We used SevenNet 0.13.0 with SevenNet-l3i5 to calculate the mean nearest-neighbour distance, bulk modulus and elastic constant C44 of 9 crystals that contain barium. The table shows the values. The mean atomic mass is not a calculated result. It follows from the formula.

\begin{tabular}{lrrrr}
\hline
crystal & mean atomic mass (u) & mean nearest-neighbour distance (Å) & bulk modulus (GPa) & C44 (GPa) \\
\hline
BaTaAsO2 (P4/mmm) & 85 & 2.373 & 132.56 & 32.65 \\
BaHf2PbO6 (P4/mmm) & 80 & 2.257 & 160.14 & 73.06 \\
BaTaPO2 (P4/mmm) & 76 & 2.345 & 142.97 & 46.18 \\
BaTaNO2 (P4/mmm) & 73 & 2.241 & 177.78 & 110.03 \\
BaCaHf2O6 (P4/mmm) & 63 & 2.246 & 162.21 & 65.66 \\
Ba2ScBiO6 (P4/mmm) & 62 & 2.279 & 110.91 & 63.79 \\
Ba2ScTaO6 (P4/mmm) & 60 & 2.191 & 140.67 & 82.80 \\
BaZrO3 (cubic perovskite) & 55 & 2.304 & 148.76 & 78.56 \\
BaSr2HfTi2O9 (P-3m1) & 49 & 2.160 & 161.85 & 96.89 \\
\hline
\end{tabular}

Of all entries, BaTaNO2 has the highest elastic constant C44 (110.03 GPa). BaTaAsO2 has the lowest (32.65 GPa). Where the elastic constant C44 is higher, the mean nearest-neighbour distance is usually smaller. An exception is BaZrO3. Its elastic constant C44 is higher than that of BaCaHf2O6 (78.56 GPa against 65.66 GPa), but its mean nearest-neighbour distance is larger: 2.304 Å against 2.246 Å.